Calculated lattice parameter c and effective hole mass of crystals of the CdI2 type

This table presents the lattice parameter c and effective hole mass of 7 crystals of the CdI2 type. The values were computed with HSE06+D3 using VASP 6.6.1.

| crystal | c (Å) | hole mass (mₑ) |
|---|---|---|
| HfSe2 | 6.3335 | 0.262 |
| SiSe2 | 6.2530 | 0.349 |
| SiS2 | 5.9688 | 0.457 |
| SnS2 | 6.0791 | 0.548 |
| HfS2 | 6.0226 | 0.797 |
| ZrS2 | 6.0038 | 0.817 |
| PtS2 | 5.1703 | 1.183 |

As a rule, those crystals whose effective hole mass is larger have a lattice parameter c that is smaller. An exception is HfS2 compared with SiS2. Its effective hole mass is larger: 0.797 mₑ versus 0.457 mₑ. Its lattice parameter c is larger: 6.0226 Å versus 5.9688 Å. At the upper end of the range of lattice parameters c stands HfSe2 with 6.3335 Å, and at the lower end PtS2 with 5.1703 Å.